Crystals that contain bismuth and their calculated volume per atom and density

For 8 crystals that contain bismuth, the table gives the volume per atom and density. These are calculated values, obtained with PBE in the unnamed code. The mean atomic mass is not a result of the calculations. It follows directly from the formula of each crystal.

| crystal | mean atomic mass (u) | volume per atom (Å³) | density (g/cm³) |
|---|---|---|---|
| Os2Bi (cubic Laves) | 196.48 | 18.8 | 17.3 |
| CoBi (rock salt) | 133.96 | 19.7 | 11.3 |
| ReBi (zinc blende) | 197.59 | 30.2 | 10.9 |
| BiP (P4/mmm) | 119.98 | 26.9 | 7.4 |
| BiSe4 (Fd-3m) | 104.97 | 28.5 | 6.1 |
| B3Bi2Br (R3m) | 88.38 | 24.8 | 5.9 |
| PbBiCl5 (P1) | 84.78 | 34.3 | 4.1 |
| Al3BiO3 (P31m) | 48.27 | 22.7 | 3.5 |

The density is highest for Os2Bi, at 17.3 g/cm³, and lowest for Al3BiO3, at 3.5 g/cm³. As a rule of thumb, a higher density goes with a higher mean atomic mass in this table, with some exceptions. One exception: Os2Bi has a higher density than ReBi (17.3 g/cm³ against 10.9 g/cm³), while its mean atomic mass is lower (196.48 u against 197.59 u). Density is mean atomic mass over volume per atom. In ReBi the atoms are heavier than in Os2Bi, but they are also spread out more, 30.2 Å³ versus 18.8 Å³ per atom, and that is what makes ReBi the less dense crystal.